In this example, the unnamed code and PBEsol were used to calculate the volume per atom, basal-plane phonon-limited resistivity at 300 K, basal-plane Drude plasma energy and formation energy for 7 crystals of space group R3m, and the results are collected in the table below.

| crystal | volume per atom (Å³) | basal-plane phonon-limited resistivity at 300 K (μΩ cm) | basal-plane Drude plasma energy (eV) | formation energy (eV/atom) |
|---|---|---|---|---|
| Ti2GaN | 12.7 | 18 | 3.99 | −1.320 |
| Ti2AlN | 12.9 | 15 | 4.09 | −1.270 |
| Ti2InN | 14.0 | 26 | 3.59 | −1.196 |
| Hf2CN | 14.9 | 16 | 4.19 | −0.975 |
| Ti2CN | 12.2 | 17 | 4.21 | −0.897 |
| Nb2AlC | 14.3 | 12 | 5.53 | −0.582 |
| TiTaC2 | 13.3 | 22 | 4.29 | −0.145 |

One trend stands out: when the formation energy is higher, the basal-plane Drude plasma energy is in most cases higher too. Looking closely, Ti2InN and Ti2GaN do not fit the pattern. The formation energy is −1.196 eV/atom for Ti2InN and −1.320 eV/atom for Ti2GaN, while the basal-plane Drude plasma energy is 3.59 eV for Ti2InN and 3.99 eV for Ti2GaN, so the basal-plane Drude plasma energy of Ti2InN is lower.